Using the unnamed code at the r2SCAN level, we obtain the electronic permittivity, mean nearest-neighbour distance and maximum zone-centre phonon frequency without LO shift of 6 crystals of three elements, listed in the table.

| crystal | electronic relative permittivity | mean nearest-neighbour distance (Å) | max. phonon at Γ, no LO shift (cm⁻¹) |
|---|---|---|---|
| YHO2 (Pmn2_1) | 3.4 | 1.4778 | 3092 |
| WPb2O5 (C2/m) | 4.2 | 1.9787 | 946 |
| NbSbO4 (Pna2_1) | 5.6 | 1.9214 | 901 |
| LiTaO3 (cubic perovskite) | 4.7 | 2.1278 | 608 |
| CsMgF3 (cubic perovskite) | 2.4 | 2.2706 | 303 |
| Ba2SiO4 (I4/mmm) | 3.9 | 2.0689 | 697 |

Sorting by maximum zone-centre phonon frequency without LO shift, we find that the mean nearest-neighbour distance mostly falls as the maximum zone-centre phonon frequency without LO shift rises. A comparison of WPb2O5 and NbSbO4 runs against this tendency. WPb2O5 has the higher maximum zone-centre phonon frequency without LO shift of the two (946 cm⁻¹ against 901 cm⁻¹), while its mean nearest-neighbour distance (1.9787 Å) is larger than that of NbSbO4 (1.9214 Å). The mean nearest-neighbour distance is largest for CsMgF3, at 2.2706 Å, and smallest for YHO2, at 1.4778 Å.